Computed distance to the site's neighbours and change in volume per atom of point defects in crystals that contain gallium

For 14 point defects in crystals that contain gallium, the table gives the distance to the site's neighbours and change in volume per atom, as calculated with PET-OMat-S in UPET.

```
crystal	crystal structure	defect	mean distance to neighbours (Å)	change in volume (%)
ThGaRh	P-62m	11.1% Zr	3.0559	-1.77
Al4Ga3AsP6	R3m	Ge-doped, cell of 42 atoms	2.3870	-0.04
MgGa2SnAs4	I-42m	Ge-doped, cell of 32 atoms	2.5301	0.52
Al2GaInSb4	Pm	Ge-doped, cell of 32 atoms	2.7415	0.58
GaInTe2	I4/mcm	Ti-doped, cell of 32 atoms	2.6547	0.63
Al5GaP3N3	Cm	O-doped, cell of 36 atoms	2.0950	0.68
Ga6Sb5As	Cm	Cd-doped, cell of 36 atoms	2.7858	0.75
AlGa3P4	P-4m2	Si-doped, cell of 32 atoms	2.3779	0.76
GaIn7N8	P3m1	4.76% Pb	2.2395	0.83
Al5GaP6	Pm	As-doped, cell of 24 atoms	2.4463	0.99
GaAlP2	Pmn2_1	12.5% Cd, +1.5% biaxial strain in the (001) plane	2.5368	1.00
GaIn4As5	R3m	Te-doped, cell of 40 atoms	2.8586	1.67
LaGa3Cu	I4mm	Ag-doped, cell of 25 atoms	2.5925	1.73
Ga3Pt2	P-3m1	11.1% Sn	2.9562	3.03
```

Distance to the site's neighbours: maximum 3.0559 Å (ThGaRh with 11.1% Zr), minimum 2.0950 Å (O-doped Al5GaP3N3). Change in volume per atom and distance to the site's neighbours appear unrelated in these data. Average distance to the site's neighbours of the 5 crystals that contain phosphorus: 2.3686 Å. Of the others: 2.7128 Å.